**Calculated formation energy and density of states near the Fermi level of crystals that contain nickel**

For 10 crystals that contain nickel, the table shows formation energy and density of states near the Fermi level. These are results of SCAN calculations run in VASP. The mean atomic mass comes from the formula, not from the calculations. Not all of these crystals need be possible to make. Some of them exist only on paper, and calculations like these cannot tell which.

```
crystal	structure	formation energy (eV/atom)	mean atomic mass (u)	DOS within 0.2 eV of the Fermi level (states/eV per atom)
Al3NiIrRu	P3m1	-0.9929	72.15	0.419
Sc3Al3Ga2Ni	P-62m	-0.7730	45.99	0.284
AlNi	P2_13	-0.7444	42.84	0.318
ZrNi2Sn	P6_3/mmc	-0.5980	81.83	0.639
InNiAuSn	P3m1	-0.2737	122.30	0.440
NiAuSn4	P4/mmm	-0.1409	121.75	0.356
Ni2AgSn	Heusler	0.0023	85.99	0.528
Ta3Ni	Cu3Au type	0.0825	150.39	1.124
Ni2RuSn	Heusler	0.1449	84.29	1.013
NiW3	Cu3Au type	0.2160	152.55	0.709
```

NiW3 has the highest formation energy in the table, at 0.2160 eV/atom, and Al3NiIrRu the lowest, at -0.9929 eV/atom. A higher mean atomic mass tends to go with a higher formation energy, though not in every case. InNiAuSn goes against this. Its mean atomic mass is higher than that of Ni2RuSn (122.30 u against 84.29 u), yet its formation energy is lower (-0.2737 eV/atom against 0.1449 eV/atom). The 3 crystals that contain aluminium have a mean formation energy of -0.8368 eV/atom. The others average -0.0810 eV/atom.